Calculated distance to the site's neighbours and change in volume per atom for point defects in crystals that contain arsenic

Calculated distance to the site's neighbours and change in volume per atom for 15 point defects in crystals that contain arsenic are tabulated here. Method: PBE, program: GPAW 26.7.0.

| crystal | crystal structure | defect | mean distance to neighbours (Å) | change in volume (%) |
|---|---|---|---|---|
| Al4Ga2As5P | P3m1 | 25% Be | 2.33 | -4.56 |
| FeAs2 | Pnnm | 12.5% P | 2.34 | -2.07 |
| BeSnAs2 | R3m | Al-doped, cell of 28 atoms | 2.47 | -1.74 |
| ZnSnAsP | Pmm2 | 12.5% Si | 2.49 | -0.48 |
| Al2AsP | P-4m2 | 25% S | 2.47 | -0.44 |
| GaInAs2 | P3m1 | Ge-doped, cell of 36 atoms | 2.54 | -0.01 |
| GaAs | I-4m2 | 6.25% Si, −2% biaxial strain in the (001) plane | 2.42 | 0.49 |
| TiAlPdAs | Pmn2_1 | 25% Zn | 2.86 | 0.55 |
| AlGaSbAs | Pmm2 | Te-doped, −3% biaxial strain in the (001) plane, cell of 32 atoms | 2.72 | 0.83 |
| In2AsP | Cm | S-doped, cell of 24 atoms | 2.69 | 1.29 |
| ZnGeAs2 | I-42d | Cd-doped, cell of 32 atoms | 2.61 | 1.43 |
| Al2Ga3In3As8 | P3m1 | Pb-doped, cell of 48 atoms | 2.79 | 1.63 |
| LaSb2As3 | Amm2 | 16.7% Sn, +1.5% biaxial strain in the (10-10) plane | 3.06 | 1.69 |
| AlGa4As5 | R3m | Sn-doped, cell of 30 atoms | 2.67 | 2.64 |
| Al2B3As5 | C2 | 16.7% Ge | 2.48 | 5.64 |

As a rule, though not without exceptions, a crystal with a larger change in volume per atom also has a larger distance to the site's neighbours. Al2B3As5 with 16.7% Ge and TiAlPdAs with 25% Zn run against this: Al2B3As5 with 16.7% Ge has the larger change in volume per atom (5.64 % against 0.55 %), yet its distance to the site's neighbours is smaller, 2.48 Å against 2.86 Å. Mean change in volume per atom: -1.05 % for the 4 crystals that contain phosphorus, 1.01 % for the rest.